This table records the mean nearest-neighbour distance, band gap and density calculated for 16 crystals of two elements. SIESTA 5.4.2 was used with BLYP+D3(BJ) throughout. The mean atomic mass was taken from the formula and was not calculated.

| crystal | structure | mean nearest-neighbour distance (Å) | band gap (eV) | density (g/cm³) | mean atomic mass (u) |
|---|---|---|---|---|---|
| HgSe | zinc blende | 2.6613 | 0.0 | 7.998 | 139.8 |
| CdO | wurtzite | 2.2186 | 0.0 | 6.316 | 64.2 |
| CdTe | P6_222 | 2.8404 | 0.2 | 6.578 | 120.0 |
| Mg3Sb2 | P-3m1 | 2.8426 | 0.3 | 4.207 | 63.3 |
| Ba2Si | antifluorite | 3.4405 | 0.4 | 4.009 | 100.9 |
| Mg2Si | antifluorite | 2.7046 | 0.5 | 2.091 | 25.6 |
| In2O3 | R-3 | 2.1523 | 0.8 | 6.522 | 55.5 |
| ZnO | wurtzite | 1.9882 | 1.1 | 5.574 | 40.7 |
| AlSe | P6_3mc | 2.4726 | 1.1 | 3.574 | 53.0 |
| ZnSe | zinc blende | 2.4663 | 1.4 | 5.189 | 72.2 |
| LiN3 | R-3m | 1.4608 | 3.2 | 1.882 | 12.2 |
| NaN3 | R-3m | 1.5275 | 3.6 | 1.898 | 16.3 |
| KN3 | R-3m | 1.6127 | 4.2 | 1.695 | 20.3 |
| SiO2 | P6_222 | 1.6297 | 5.6 | 2.392 | 20.0 |
| SiO2 | I4_1/amd | 1.7776 | 5.9 | 3.779 | 20.0 |
| Al2O3 | R-3c | 1.8621 | 6.2 | 3.904 | 20.4 |

No crystal in the table had a density above that of HgSe, which was 7.998 g/cm³, or below that of KN3, which was 1.695 g/cm³. The mean atomic mass tended to follow the density. Crystals whose density was higher generally showed a higher mean atomic mass. In2O3 and Ba2Si went against this. With a density of 6.522 g/cm³, In2O3 exceeded Ba2Si, at 4.009 g/cm³, yet the mean atomic mass of In2O3 was 55.5 u and thus lower than the 100.9 u of Ba2Si. The lower density of Ba2Si came from the room its atoms took up, 41.80 Å³ per atom against 14.14 Å³ for In2O3. This outweighed their higher mass. Another exception concerned SiO2 (I4_1/amd) and Mg2Si. Although SiO2 (I4_1/amd) had the higher density, at 3.779 g/cm³ against 2.091 g/cm³, its mean atomic mass was lower, at 20.0 u against 25.6 u for Mg2Si. The atoms of Mg2Si were heavier than those of SiO2 (I4_1/amd), yet Mg2Si was the less dense crystal. The reason was its larger volume per atom, 20.31 Å³ compared with 8.80 Å³.